### Calculated maximum atomic spin moment and maximum gap near the Fermi level of rhodium-doped crystals

The following table summarises maximum atomic spin moment and maximum gap near the Fermi level for 8 rhodium-doped crystals. The values were computed in VASP at the PBEsol level.

\begin{tabular}{lrrrr}
\hline
crystal & crystal structure & defect & max. spin moment of an atom (μB) & max. gap near the Fermi level (eV) \\
\hline
BiFeO3 & R3c & Rh-doped, cell of 40 atoms & 3.600 & 0.7 \\
NiO & R-3m & Rh-doped, cell of 28 atoms & 1.272 & 0.4 \\
ZrO2 & P2\_1/c & Rh-doped, cell of 24 atoms & 0.577 & 1.6 \\
HfSiO4 & I4\_1/amd & Rh-doped, cell of 48 atoms & 0.564 & 2.2 \\
Cs2PtC2 & P-3m1 & Rh-doped, cell of 30 atoms & 0.537 & 0.8 \\
BaTiO3 & R3m & Rh-doped, cell of 35 atoms & 0.520 & 1.6 \\
Sr4PtO6 & R-3c & Rh-doped, cell of 44 atoms & 0.517 & 2.0 \\
Si2N2O & Cmc2\_1 & Rh-doped, cell of 30 atoms & 0.505 & 2.4 \\
\hline
\end{tabular}

- The largest maximum gap near the Fermi level in the table is found for Rh-doped Si2N2O (2.4 eV), the smallest for Rh-doped NiO (0.4 eV).
- The maximum gap near the Fermi level and the maximum atomic spin moment tend to move in opposite directions, a larger maximum gap near the Fermi level usually being accompanied by a smaller maximum atomic spin moment.
- The tendency does not hold for Rh-doped HfSiO4 compared with Rh-doped BaTiO3. With maximum gap near the Fermi level values of 2.2 eV and 1.6 eV, their maximum atomic spin moments are 0.564 μB and 0.520 μB, so the maximum atomic spin moment of Rh-doped HfSiO4 is larger.